For this numerical experiment the formation energy, Young's modulus and volume per atom of 13 crystals of three elements were calculated with PET-OMat-S, using UPET, and the results are collected in the following table.

```
crystal,structure,formation energy (eV/atom),Young's modulus (GPa),volume per atom (Å³)
AlFeCo2,Cmcm,-0.3368,251.77,11.6
Ni2Cu4Pt,R3m,-0.0039,186.11,12.2
Ni3Cu5Pt2,C2/m,-0.0877,188.87,12.3
LiRuP,P-62m,-0.6198,179.10,12.8
HfV3Co4,Im-3m,-0.1106,184.05,13.1
VPdSi2,Pmc2_1,-0.3884,165.69,14.4
SiGe5C2,P-42m,0.4947,147.14,17.1
Hf2GaSi,Pmn2_1,-0.6778,202.64,18.0
Mg5Cd2Se7,Immm,-1.0062,91.75,21.8
Ag3AuCl4,I4/mmm,-0.4120,14.25,22.2
In12FeOs3,Amm2,0.0287,124.08,22.8
Zn6Se5S,P31m,-0.7242,70.97,23.0
KVSe2,R3m,-0.8677,39.51,24.1
```

The Young's modulus of AlFeCo2, 251.77 GPa, is the highest in the set, whereas that of Ag3AuCl4, 14.25 GPa, is the lowest. Crystals with a larger volume per atom tend to have a lower Young's modulus, although the trend is not strict. An exception to the trend appears when Hf2GaSi is compared with LiRuP. The volume per atom of Hf2GaSi, 18.0 Å³, is larger than that of LiRuP, 12.8 Å³, and still its Young's modulus is higher, 202.64 GPa against 179.10 GPa. If only the 3 crystals that contain selenium are considered, the average Young's modulus is 67.41 GPa, whereas the other crystals give an average of 164.37 GPa.